For 8 sheets that contain iodine, the band gap and electron affinity shown below come from calculations with LDA, run in GPAW 26.7.0. Before these calculations, the crystal structures had been relaxed with r2SCAN+D3(BJ).

```
crystal           form  band gap (eV)  electron affinity (eV)
MgI2          3 layers           3.66                   3.028
Mg4I5Br3      2 layers           3.68                   3.062
YSbI6     single layer           2.69                   3.595
SbI3          2 layers           2.05                   3.990
SbAsI6    single layer           2.01                   3.991
BiI3      single layer           2.45                   4.253
PbI2          3 layers           2.17                   4.288
ZrIN          2 layers           1.21                   4.840
```

Looking at electron affinity alone, ZrIN leads with 4.840 eV, and MgI2 trails with 3.028 eV. As a rule, the band gap falls as the electron affinity rises in this table. BiI3 and SbI3 go against this tendency. BiI3 has the larger electron affinity (4.253 eV against 3.990 eV), yet its band gap is larger than that of SbI3: 2.45 eV compared with 2.05 eV.